Crystals of space group P3m1, computed density and mean nearest-neighbour distance

Calculated density and mean nearest-neighbour distance for 19 crystals of space group P3m1 follow. Method: CHGNet 0.3.0, program: the chgnet package. Mean atomic mass is not a calculated result. It follows from the formula.

```
crystal     mean atomic mass (u)  density (g/cm³)  mean nearest-neighbour distance (Å)
Al2GaP3                    36.10              2.9                               2.3754
Mg3TeSeS                   51.92              3.1                               2.5579
SiC2                       17.37              3.3                               1.7110
AlBN2                      16.45              3.3                               1.6391
Al7GaN8                    23.17              3.6                               1.9028
Al2GaAs3                   58.08              4.1                               2.4771
Al2GaN3                    27.62              4.2                               1.9093
AlGaSbP                    62.36              4.2                               2.4537
AlBAs2                     46.91              4.3                               2.2229
Cd2AsCl                    83.80              4.5                               2.6313
Cd2SeS                     83.96              5.0                               2.6052
MgCd                       68.36              5.1                               3.0678
AlGa2N3                    34.74              5.1                               1.9315
Zn2BeTeSe2                 70.89              5.1                               2.3792
ZnCdSe2                    83.93              5.2                               2.5298
Cd2HgSeS2                  94.75              5.7                               2.5994
Ce2YScO6                   51.01              6.0                               2.2639
Zr3Mn8Si                   61.77              7.5                               2.5198
CoCu2AuSn4                107.23              9.0                               2.6128
```

Crystals with a larger mean nearest-neighbour distance mostly have a higher mean atomic mass as well. An exception: Mg3TeSeS has a larger mean nearest-neighbour distance than Zn2BeTeSe2 (2.5579 Å, 2.3792 Å), while its mean atomic mass of 51.92 u is lower than the 70.89 u of Zn2BeTeSe2. With mean nearest-neighbour distance of 2.5579 Å and 2.5994 Å, Mg3TeSeS and Cd2HgSeS2 are near twins in that respect. In mean atomic mass they differ: 51.92 u and 94.75 u.